### Calculated band gaps for crystals of space group P4mm that contain oxygen

For 20 crystals of space group P4mm that contain oxygen, the band gaps were calculated at the SCAN level using VASP 6.6.1. The results are collected in the following table. The crystal structures were relaxed beforehand with PBEsol. Note on the columns: the mean atomic mass is obtained from the formula, not from the calculations.

| crystal | mean atomic mass (u) | band gap (eV) |
|---|---|---|
| Ca2ZrTiO6 | 31.52 | 3.491 |
| CaHf2PbO6 | 70.03 | 3.382 |
| Mg2ZrTiO6 | 28.37 | 3.358 |
| HfTiPb2O6 | 73.68 | 2.835 |
| HfPbO3 | 86.74 | 2.581 |
| Ca2TiSnO6 | 34.27 | 2.506 |
| PbZrO3 | 69.28 | 2.463 |
| BaTi2PbO6 | 53.63 | 2.156 |
| CaSn2PbO6 | 58.07 | 1.989 |
| ScBiO3 | 60.39 | 1.558 |
| TiGe2SnO6 | 40.78 | 1.435 |
| Sr2ZrPbO6 | 56.97 | 1.240 |
| VPbO3 | 61.23 | 0.344 |
| CuBiO2 | 76.13 | 0.000 |
| BaNb2PbO6 | 62.63 | 0.000 |
| BaYCrCuO5 | 46.86 | 0.000 |
| VCdO3 | 42.27 | 0.000 |
| BaYCuRuO5 | 52.32 | 0.000 |
| CaNb2PbO6 | 52.91 | 0.000 |
| CrTeO6 | 34.45 | 0.000 |

No clear trend connects the mean atomic mass with the band gap for these crystals.